## Exercise: minimum direct gaps for a set of crystals that contain fluorine

The minimum direct gaps of 15 crystals that contain fluorine appear in the table that follows. They come from calculations with PBE, carried out in FLEUR MaX-R8.1. Before these calculations were made, each structure was relaxed using LDA. The mean atomic mass listed here is fixed by the formula and is not part of the computed data.

```
crystal,minimum direct gap (eV),mean atomic mass (u)
LiBiF4 (R-3m),4.36,48.65
CaF2 (fluorite),8.02,26.02
CsSbF6 (R-3),5.64,46.08
Cs2RbBiF6 (Fm-3m),4.96,67.43
BaCdAsF (P4/nmm),0.98,85.92
BaClF (half-Heusler),6.23,63.93
CsSrF3 (cubic perovskite),6.66,55.50
Cs2InBiF6 (Fm-3m),1.54,70.36
CsPbF3 (cubic perovskite),2.44,79.42
Cs2TlBiF6 (Fm-3m),2.50,79.32
MgZnF4 (Cmmm),5.24,27.61
NaF (rock salt),6.72,20.99
NaBiF4 (R-3m),4.60,51.33
GaTlF4 (I-4m2),4.30,58.35
CsGaF4 (I-4m2),5.98,46.44
```

As a general tendency, where the mean atomic mass is higher, the minimum direct gap is smaller. This does not hold for every pair. Although the mean atomic mass of BaClF (63.93 u) is higher than that of LiBiF4 (48.65 u), the minimum direct gap of BaClF is larger: 6.23 eV against 4.36 eV. Looking down the minimum direct gap column, the values run from 0.98 eV for BaCdAsF up to 8.02 eV for CaF2.

Calculations of this sort leave open whether all of these crystals can be made. Some of them exist only on paper.